**Crystals that contain magnesium compared by band gap and formation energy**

Below are 8 crystals that contain magnesium with their band gap and formation energy. The values come from PBEsol calculations in GPAW. The mean atomic mass column is obtained from the formula, not from the calculations.

| crystal | structure | band gap (eV) | mean atomic mass (u) | formation energy (eV/atom) |
|---|---|---|---|---|
| LiMg2Ag3 | P-3m1 | 0.000 | 63.19 | -0.231 |
| MgHgTe10 | C2/m | 0.000 | 125.07 | -0.033 |
| MgHg5Se3S3 | Pm | 0.000 | 113.36 | -0.391 |
| Ba2Mg | I4/mcm | 0.000 | 99.66 | 0.020 |
| MgGeTe3 | Pm | 0.185 | 95.95 | -0.260 |
| MgGeP2 | Pna2_1 | 1.321 | 39.72 | -0.298 |
| MgCdTe2 | I-42d | 1.505 | 97.98 | -0.597 |
| MgCrO4 | Cmcm | 2.313 | 23.38 | -2.155 |

The highest formation energy belongs to Ba2Mg (0.020 eV/atom) and the lowest to MgCrO4 (-2.155 eV/atom). Where the band gap is larger, the formation energy is mostly lower. Compare MgGeTe3 with MgHg5Se3S3: the band gap is 0.185 eV and 0.000 eV respectively, so MgGeTe3 has the larger band gap, yet its formation energy is higher (-0.260 eV/atom against -0.391 eV/atom).